# Table of films that contain aluminium: band gap and electron affinity

This table covers 13 films that contain aluminium. For each, the band gap and electron affinity were computed with r2SCAN. The unnamed code was used. The crystal structures were relaxed beforehand with PBE. This is a different method.

| crystal | crystal structure | film | band gap (eV) | electron affinity (eV) |
|---|---|---|---|---|
| Al2Ga2SbAs3(11-20) | R3m | 8.3 Å | 1.25 | 4.00 |
| Al5P3N2(11-20) | R3m | 7.2 Å | 1.90 | 3.76 |
| Al3InSb2P2(010) | Cm | 8.4 Å | 1.38 | 4.05 |
| ScAlGaN3(010) | C2/c | 4.6 Å | 1.08 | 3.13 |
| GaAlSb2(11-20) | R3m | 11.0 Å | 0.82 | 4.08 |
| ScAlIn2N4(010) | Cm | 8.6 Å | 1.38 | 3.62 |
| AlBAs2(11-20) | R3m | 13.0 Å | 0.49 | 4.49 |
| Sc3Al2N5(010) | Immm | 6.6 Å | 1.36 | 2.68 |
| Al2O3(100) | Pbcn | 10.6 Å | 4.65 | 1.76 |
| AlGaInBSb4(010) | Cm | 4.3 Å | 1.31 | 3.97 |
| AlGaPN(11-20) | R3m | 3.5 Å | 0.91 | 4.06 |
| Al2Ga3SbAs4(010) | Imm2 | 4.1 Å | 1.42 | 3.76 |
| Al5InN6(10-10) | P31m | 14.4 Å | 2.91 | 3.34 |

The electron affinity and the band gap tend to move in opposite directions. A larger electron affinity is mostly found with a smaller band gap. Against this tendency, the band gap of Al3InSb2P2(010) (1.38 eV) is larger than that of ScAlGaN3(010) (1.08 eV), although Al3InSb2P2(010) has a larger electron affinity (4.05 eV against 3.13 eV).

Of these crystals, 3 contain arsenic. Their mean electron affinity is 4.08 eV. For the others, it is 3.44 eV. The electron affinity ranges from 1.76 eV for Al2O3(100) to 4.49 eV for AlBAs2(11-20).